# Calculated formation energy, density and mean nearest-neighbour distance for crystals that contain tungsten

The formation energy, density and mean nearest-neighbour distance in the following table were computed in VASP with LDA, for 13 crystals that contain tungsten. Unlike the other columns, the mean atomic mass was not calculated but taken from the formula.

```
crystal	structure	formation energy (eV/atom)	mean atomic mass (u)	density (g/cm³)	mean nearest-neighbour distance (Å)
Cu5W	R-3c	0.34	83.6	11.7	2.52
Ca2ZnWO6	P2_1/c	-2.86	42.5	6.3	2.00
WMoSeS3	P3m1	-0.94	75.8	7.1	2.41
NbW2CN2	P-6m2	-0.85	83.4	13.6	2.18
PdWSi	Cm	-0.16	106.1	12.6	2.51
WN	WC type	-0.52	98.9	16.5	2.18
TaW5N6	C2/m	-0.76	98.7	16.5	2.17
W2Mo	Cmme	0.00	154.5	16.7	2.70
TaWSi	Cmcm	0.04	131.0	14.2	2.62
VW3CN3	P3m1	-0.68	82.1	14.1	2.13
Ti2WMoC2	P3m1	-0.51	66.6	9.1	2.09
W3MoN4	P-6m2	-0.58	87.9	14.7	2.16
TiFe8WMo2	P3m1	-0.23	72.5	10.6	2.39
```

Cu5W has the highest formation energy in the table, 0.34 eV/atom, and Ca2ZnWO6 the lowest, -2.86 eV/atom. On the whole, the mean nearest-neighbour distance tends to be larger where the formation energy is higher. This does not hold for Ti2WMoC2 and WMoSeS3. Although Ti2WMoC2 has a higher formation energy, -0.51 eV/atom against -0.94 eV/atom, its mean nearest-neighbour distance of 2.09 Å is smaller than the 2.41 Å of WMoSeS3. Calculations of this kind don't show whether all of these crystals can be made, and some of them exist only on paper.